Here we look at 12 crystals of space group R3m that contain nitrogen. Their density and formation energy were calculated with PBEsol in VASP and are given in the table. The column with the mean atomic mass needs no calculation, since the formula fixes it.

<table>
<tr><th>crystal</th><th>density (g/cm³)</th><th>formation energy (eV/atom)</th><th>mean atomic mass (u)</th></tr>
<tr><td>Al7P3N4</td><td>2.83</td><td>-0.7812</td><td>24.1</td></tr>
<tr><td>ScAl2Ga2N5</td><td>4.43</td><td>-1.1362</td><td>30.8</td></tr>
<tr><td>Ga8SbP5N2</td><td>4.77</td><td>-0.1921</td><td>53.9</td></tr>
<tr><td>MgSnN2</td><td>5.05</td><td>-0.3470</td><td>42.8</td></tr>
<tr><td>Ga7P3N4</td><td>5.10</td><td>-0.2837</td><td>45.5</td></tr>
<tr><td>AlGa4As3N2</td><td>5.26</td><td>-0.2120</td><td>55.9</td></tr>
<tr><td>AlB4Sb4N</td><td>5.68</td><td>0.1786</td><td>57.1</td></tr>
<tr><td>AlIn3Sb3N</td><td>5.76</td><td>0.0416</td><td>93.8</td></tr>
<tr><td>In7P3N4</td><td>5.85</td><td>0.0558</td><td>68.0</td></tr>
<tr><td>GaIn6N7</td><td>6.81</td><td>-0.0708</td><td>61.2</td></tr>
<tr><td>Zr2HfNb2N5</td><td>9.18</td><td>-1.6826</td><td>61.7</td></tr>
<tr><td>Hf3CN</td><td>13.28</td><td>-1.2619</td><td>112.3</td></tr>
</table>

As a rule of thumb for this table, the mean atomic mass is higher in crystals whose density is higher. GaIn6N7 and AlIn3Sb3N go against this. Although GaIn6N7 has the higher density of the two, 6.81 g/cm³ against 5.76 g/cm³, its mean atomic mass is lower, 61.2 u against 93.8 u. The lower density of AlIn3Sb3N compared with GaIn6N7 comes from the space its atoms occupy. Its volume per atom is 27.052 Å³, against 14.929 Å³ for GaIn6N7, and since density is the mean atomic mass over the volume per atom, this outweighs the heavier atoms of AlIn3Sb3N. AlB4Sb4N (5.68 g/cm³) and AlIn3Sb3N (5.76 g/cm³) match closely in density. In mean atomic mass they are clearly apart, with 57.1 u and 93.8 u. Among the crystals that contain aluminium, 5 in all, the mean density is 4.79 g/cm³, while the remaining crystals average 7.15 g/cm³.